Table lists 9 gallium-doped crystals with maximum atomic spin moment and density of states near the Fermi level, calculated with r2SCAN in the unnamed code.

```
crystal    crystal structure                      defect  max. spin moment of an atom (μB)  DOS within 0.4 eV of the Fermi level (states/eV per atom)
Co3Si               P6_3/mmc  Ga-doped, cell of 24 atoms                              1.44                                                        0.9
Fe3Ge                  Fm-3m  Ga-doped, cell of 32 atoms                              2.69                                                        0.8
InNi3             Cu3Au type  Ga-doped, cell of 32 atoms                              0.38                                                        0.7
FeNi3             Cu3Au type  Ga-doped, cell of 32 atoms                              3.21                                                        0.6
FeGe                   P2_13  Ga-doped, cell of 32 atoms                              2.33                                                        0.6
CrCo2Si              Heusler  Ga-doped, cell of 32 atoms                              2.04                                                        0.5
Mn5Si3              P6_3/mcm  Ga-doped, cell of 32 atoms                              3.39                                                        0.4
Mn3Al10             P6_3/mmc  Ga-doped, cell of 26 atoms                              2.14                                                        0.4
Sr2RuSnO6               I4/m  Ga-doped, cell of 40 atoms                              1.28                                                        0.2
```

Maximum atomic spin moment versus density of states near the Fermi level: no discernible pattern. The highest density of states near the Fermi level belongs to Ga-doped Co3Si (0.9 states/eV per atom) and the lowest to Ga-doped Sr2RuSnO6 (0.2 states/eV per atom).